Point defects in crystals that contain cadmium compared by maximum gap near the Fermi level, change in volume per atom and distance to the site's neighbours

Using the unnamed code at the r2SCAN level, the maximum gap near the Fermi level, change in volume per atom and distance to the site's neighbours were obtained for 10 point defects in crystals that contain cadmium. They are listed below.

| crystal | crystal structure | defect | max. gap near the Fermi level (eV) | change in volume (%) | mean distance to neighbours (Å) |
|---|---|---|---|---|---|
| CdGeP2 | I-42d | Cl-doped, cell of 32 atoms | 0.8 | 1.8 | 2.768 |
| Cd2Sn2AsP3 | C2 | 8.33% Se | 0.4 | 1.6 | 2.726 |
| GaCdSbS | R3m | Hg-doped, cell of 28 atoms | 0.2 | 1.2 | 2.701 |
| CdCu2SnS4 | I-42m | Se-doped, cell of 32 atoms | 0.4 | 0.9 | 2.515 |
| MgZn3Cd2O6 | C2 | 12.5% Sb | 0.9 | 0.8 | 2.101 |
| ZnCd6Se3S4 | R3m | P-doped, cell of 42 atoms | 1.0 | 0.0 | 2.502 |
| CdPbTeS | R3m | 7.69% As | 0.5 | −0.8 | 2.893 |
| CdP2 | Pna2_1 | Al-doped, cell of 24 atoms | 1.4 | −1.7 | 2.422 |
| CdSiP2 | I-42d | 25% Ga | 0.9 | −2.3 | 2.428 |
| CdTe | wurtzite | 12.5% Ge | 0.8 | −2.6 | 2.651 |

Of all the entries, CdPbTeS with 7.69% As has the largest distance to the site's neighbours, at 2.893 Å. The smallest is that of MgZn3Cd2O6 with 12.5% Sb, at 2.101 Å. On the whole, the maximum gap near the Fermi level is smaller where the distance to the site's neighbours is larger.

The tendency does not hold for Cl-doped CdGeP2 and Se-doped CdCu2SnS4. Although Cl-doped CdGeP2 has the larger distance to the site's neighbours of the two (2.768 Å, 2.515 Å), its maximum gap near the Fermi level of 0.8 eV is larger than the 0.4 eV of Se-doped CdCu2SnS4. Se-doped CdCu2SnS4 (2.515 Å) and P-doped ZnCd6Se3S4 (2.502 Å) are close in distance to the site's neighbours. Their maximum gaps near the Fermi level, 0.4 eV and 1.0 eV, are not.